Maximum atomic spin moment and formation energy of selected crystals that contain chromium

For 7 crystals that contain chromium, the maximum atomic spin moment and formation energy given below were computed with VASP at the PBE level. The mean atomic mass requires no calculation and is obtained from the chemical formula.

```
crystal	mean atomic mass (u)	max. spin moment of an atom (μB)	formation energy (eV/atom)
CrFeO3 (R3c)	31.2	3.6	-1.63
TiCr4CN4 (P3m1)	32.4	0.2	-0.54
TiCrNi2C2 (P-62m)	40.2	0.9	0.02
ScCr4P2 (P4_2/mnm)	45.0	0.0	-0.58
V3Cr3B (Fd-3m)	45.7	0.0	-0.06
CrMo3N4 (P2/m)	49.5	0.2	-0.42
Cr6Fe6C (Fd-3m)	50.7	1.1	0.12
```

No consistent trend connects the mean atomic mass with the maximum atomic spin moment in the present data.